Films that contain oxygen: minimum direct gap and electron affinity

For 7 films that contain oxygen, the minimum direct gap and electron affinity were calculated with LDA in CP2K 2026.2. The values are given below. Relaxation of the structures had been done with r2SCAN in advance.

| crystal | crystal structure | film | minimum direct gap (eV) | electron affinity (eV) |
|---|---|---|---|---|
| Al2O3(100) | C2/m | 17.2 Å | 4.600 | 2.7 |
| MgTiO3(0001) | R-3 | 4.6 Å | 3.359 | 1.8 |
| CaTiO3(001) | Pnma | 5.3 Å | 3.001 | 3.4 |
| ScInO3(0001) | R-3 | 14.3 Å | 2.815 | 3.7 |
| ScGaO3(001) | Pnma | 7.5 Å | 2.769 | 4.2 |
| TiGeO4(100) | P-42_1m | 6.8 Å | 2.212 | 6.0 |
| ZnO(110) | zinc blende | 9.7 Å | 1.123 | 5.2 |

A tendency is seen for the electron affinity to be smaller in crystals whose minimum direct gap is larger. An exception is Al2O3(100): its minimum direct gap is larger than that of MgTiO3(0001) (4.600 eV against 3.359 eV), yet its electron affinity is larger (2.7 eV against 1.8 eV). The minimum direct gap of Al2O3(100), 4.600 eV, is the largest minimum direct gap in the table. At the other end stands ZnO(110) with 1.123 eV.